Calculations with PET-OMat-S in UPET gave the Poisson's ratio, volume per atom and shear modulus shown below for 11 crystals that contain cobalt. Calculations of this kind say nothing about whether each crystal can be made, and some of these crystals exist only on paper.

```
crystal              Poisson's ratio  volume per atom (Å³)  shear modulus (GPa)
Co3AuSn4 (C2/m)                 0.35                  18.5                   36
Ta3Co3RuGe (R3)                 0.42                  14.7                   35
CoNi2PtGe4 (Pm)                 0.33                  14.4                   51
Al2CoPt (Pmc2_1)                0.34                  14.0                   52
TiMn2Co4Sb (P4/nmm)             0.27                  13.0                   81
CoNiCuPt (Pmmm)                 0.31                  12.4                   74
Co2NiPt (C2/m)                  0.28                  12.2                   95
Fe3Co4Pt (P4/mmm)               0.34                  12.0                   70
CoNi3SiGe (P3m1)                0.37                  11.3                   56
MnFe3Co2Ni6 (Pm)                0.31                  11.2                   73
FeCo2Ni (P-6m2)                 0.27                  10.8                   80
```

The 3 crystals that contain germanium have a mean Poisson's ratio of 0.37. The others average 0.31. Most crystals with a higher Poisson's ratio show a lower shear modulus. CoNi3SiGe departs from the tendency relative to CoNi2PtGe4: a higher Poisson's ratio (0.37 against 0.33) with a higher shear modulus (56 GPa against 51 GPa).